**Table of formation energy and volume per atom for crystals of space group P3m1**

This table gives calculated formation energy and volume per atom for 17 crystals of space group P3m1. The method is PBE, and the program is Quantum ESPRESSO 7.5. The mean atomic mass in the table follows from the formula alone and needs no calculation.

| crystal | formation energy (eV/atom) | volume per atom (Å³) | mean atomic mass (u) |
|---|---|---|---|
| Tl2CO | 0.559 | 19.2 | 109.19 |
| Cu2AgRu | 0.282 | 14.0 | 84.01 |
| RuW3N4 | 0.049 | 11.8 | 88.58 |
| GaInSb2 | −0.110 | 33.2 | 107.02 |
| AlIn2Sb3 | −0.127 | 34.2 | 103.65 |
| AlGa3Sb4 | −0.150 | 30.0 | 90.40 |
| GaIn5As6 | −0.237 | 28.6 | 91.11 |
| B2PN | −0.246 | 8.8 | 16.65 |
| AlGa2P2N | −0.388 | 17.3 | 40.40 |
| ZnCdTe2 | −0.431 | 32.9 | 108.25 |
| ZnSiN2 | −0.450 | 10.8 | 30.37 |
| GaAlP2 | −0.525 | 20.8 | 39.66 |
| Al3AsN2 | −0.696 | 13.9 | 30.65 |
| Ti3NbAl2C2 | −0.721 | 14.1 | 39.31 |
| Li4SO3 | −1.193 | 10.3 | 13.48 |
| MgHgO2 | −1.335 | 15.0 | 64.22 |
| LuBiO3 | −2.293 | 14.2 | 86.39 |

As a rule, though not without exceptions, a larger volume per atom goes with a higher mean atomic mass in this table. Compare GaAlP2 with RuW3N4: a larger volume per atom for GaAlP2 (20.8 Å³ against 11.8 Å³) comes with a lower mean atomic mass (39.66 u against 88.58 u). AlIn2Sb3 and Tl2CO also break the trend. The volume per atom of AlIn2Sb3 is larger (34.2 Å³ vs. 19.2 Å³), but its mean atomic mass is lower (103.65 u vs. 109.19 u).